For 8 crystals with the half-Heusler structure, the band gap and lattice parameter a were computed at the vdW-DF-cx level with SIESTA 5.4.2. The values are given in the table.

\begin{tabular}{lrr}
\hline
crystal & band gap (eV) & a (Å) \\
\hline
NbRhGe & 0.641 & 5.944 \\
ScNiSb & 0.317 & 6.067 \\
MnAuSb & 0.000 & 6.416 \\
NiIrSi & 0.000 & 5.518 \\
NbRhSi & 0.411 & 5.876 \\
MnPtSb & 0.000 & 6.194 \\
NiPtSi & 0.000 & 5.578 \\
NbRhPb & 0.748 & 6.250 \\
\hline
\end{tabular}

The 3 crystals that contain niobium had a mean band gap of 0.600 eV, compared with 0.063 eV for the others. Within this set of crystals, the lattice parameter a showed no clear dependence on the band gap.